## Calculated mean nearest-neighbour distance and formation energy of crystals of space group Pm-3n

For 12 crystals of space group Pm-3n, the mean nearest-neighbour distance and formation energy given below were obtained from r2SCAN calculations performed with GPAW 26.7.0. The mean atomic mass listed in the table follows from the composition and requires no calculation.

| crystal | mean atomic mass (u) | mean nearest-neighbour distance (Å) | formation energy (eV/atom) |
|---|---|---|---|
| Nb3Pb | 121.5 | 2.754 | 0.0022 |
| Nb3Sn | 99.4 | 2.730 | -0.2274 |
| Ta3Ga | 153.1 | 2.662 | -0.1198 |
| Ta3Ge | 153.9 | 2.652 | -0.1925 |
| Nb3Rh | 95.4 | 2.652 | -0.3222 |
| Nb3Ge | 87.8 | 2.648 | -0.3366 |
| Ti3Ag | 62.9 | 2.633 | 0.0138 |
| Nb3Si | 76.7 | 2.624 | -0.4103 |
| Ti3Au | 85.1 | 2.620 | -0.3886 |
| Nb3Co | 84.4 | 2.602 | -0.0148 |
| Ti3Pt | 84.7 | 2.588 | -0.6784 |
| Cr3Pt | 87.8 | 2.390 | 0.2363 |

Among the crystals considered, Nb3Pb has the largest mean nearest-neighbour distance (2.754 Å) and Cr3Pt the smallest (2.390 Å). The mean atomic mass tends to be higher where the mean nearest-neighbour distance is larger, although the trend is not strict. One departure from the trend involves Ti3Ag and Cr3Pt: Ti3Ag has the larger mean nearest-neighbour distance of the two (2.633 Å versus 2.390 Å) but the lower mean atomic mass (62.9 u versus 87.8 u).